Crystals of space group I-42m that contain tellurium, with lattice parameter a, formation energy and effective electron mass

We calculated the lattice parameter a, formation energy and effective electron mass of 10 crystals of space group I-42m that contain tellurium with HSE06, using the unnamed code. The table collects the results.

| crystal | a (Å) | formation energy (eV/atom) | electron mass (mₑ) |
|---|---|---|---|
| Ca2GaAgTe4 | 6.67 | -0.94 | 0.216 |
| NaZn2AlTe4 | 6.46 | -0.68 | 0.155 |
| Al2CuAgTe4 | 6.08 | -0.48 | 0.152 |
| Zn2AlAgTe4 | 6.25 | -0.55 | 0.130 |
| Zn2GaAgTe4 | 6.26 | -0.51 | 0.107 |
| Zn2AlAuTe4 | 6.21 | -0.51 | 0.105 |
| CdAg2GeTe4 | 6.36 | -0.27 | 0.070 |
| Cu2HgGeTe4 | 6.19 | -0.23 | 0.047 |
| GaAgHg2Te4 | 6.47 | -0.34 | 0.044 |
| CdAu2SiTe4 | 6.32 | -0.20 | 0.040 |

Crystals with a higher formation energy mostly have a smaller effective electron mass. Compare Al2CuAgTe4 and Zn2GaAgTe4. The formation energy of Al2CuAgTe4 is higher, -0.48 eV/atom against -0.51 eV/atom, but its effective electron mass is larger: 0.152 mₑ against 0.107 mₑ.